**Values of density of states near the Fermi level and distance to the site's neighbours calculated for point defects in crystals that contain platinum**

For 9 point defects in crystals that contain platinum, the density of states near the Fermi level and distance to the site's neighbours given below were calculated with rVV10 in the unnamed code.

| crystal | crystal structure | defect | DOS within 0.4 eV of the Fermi level (states/eV per atom) | mean distance to neighbours (Å) |
|---|---|---|---|---|
| TaPt3Se4S4 | P3m1 | Br-doped, cell of 36 atoms | 0.255 | 2.9043 |
| Pt5Se8S2 | Cm | Bi-doped, cell of 30 atoms | 0.270 | 2.8511 |
| PtMoTe4 | P-6m2 | Nb-doped, cell of 24 atoms | 0.462 | 2.8329 |
| PtSe2 | CdI2 type | Na-doped, cell of 54 atoms | 0.296 | 2.8071 |
| TiPt2SnSe8 | P3m1 | Sb-doped, cell of 48 atoms | 0.338 | 2.8043 |
| Pt5Te2Se8 | P-3m1 | Br-doped, cell of 45 atoms | 0.343 | 2.7894 |
| HfPtTe2Se2 | P3m1 | Bi-doped, cell of 24 atoms | 0.364 | 2.7819 |
| ZrPtTeS3 | P3m1 | 8.33% As | 0.368 | 2.5567 |
| VPt3S8 | P-3m1 | Ta-doped, cell of 36 atoms | 0.465 | 2.4896 |

Crystals with a higher density of states near the Fermi level tend to have a smaller distance to the site's neighbours. The trend does not hold for Nb-doped PtMoTe4 relative to Br-doped Pt5Te2Se8. The density of states near the Fermi level is higher for Nb-doped PtMoTe4 (0.462 states/eV per atom) than for Br-doped Pt5Te2Se8 (0.343 states/eV per atom), while the distance to the site's neighbours is larger for Nb-doped PtMoTe4 (2.8329 Å) than for Br-doped Pt5Te2Se8 (2.7894 Å). Of the crystals listed, 6 contain selenium. Their distance to the site's neighbours averages 2.8230 Å, that of the others 2.6264 Å.